The maximum zone-centre phonon frequency without LO shift, volume per atom, elastic constant C44 and band gap of 10 crystals that contain oxygen are given below. These values come from calculations with PBE in VASP 6.6.1.

| crystal | structure | max. phonon at Γ, no LO shift (cm⁻¹) | volume per atom (Å³) | C44 (GPa) | band gap (eV) |
|---|---|---|---|---|---|
| CO2 | Fd-3m | 1350.4 | 10.7 | 173.31 | 3.748 |
| HfO2 | P4_2/mnm | 763.6 | 12.7 | 104.25 | 3.895 |
| MgAlInO4 | R3m | 685.9 | 11.5 | 70.66 | 2.472 |
| SrLi2MgP2O8 | P-3 | 1051.0 | 11.0 | 55.21 | 5.708 |
| Mg2ZrTiO6 | P4/mmm | 871.7 | 12.6 | 53.26 | 1.016 |
| Cd4SiSnO8 | F-43m | 720.5 | 13.4 | 39.02 | 0.429 |
| LiMnAsO4 | I-4 | 750.0 | 14.1 | 26.52 | 1.329 |
| NiCu2O3 | P4_2/mmc | 579.6 | 10.8 | 14.41 | 0.000 |
| Rb3K3Ag2O2 | P-4m2 | 260.0 | 34.0 | 8.18 | 0.211 |
| Cu2SeO | P-4m2 | 429.0 | 15.6 | 2.31 | 0.000 |

For CO2 the elastic constant C44 is 173.31 GPa, the highest value in the table. For Cu2SeO it is 2.31 GPa, the lowest value. A tendency appears when we sort by the elastic constant C44. As the elastic constant C44 becomes higher, the band gap mostly becomes larger. An exception to the trend: CO2 has a higher elastic constant C44 than SrLi2MgP2O8 (173.31 GPa against 55.21 GPa), but a smaller band gap (3.748 eV against 5.708 eV).

Volumes from PBE tend to be a little larger than measured ones. As a result, the densities come out slightly low.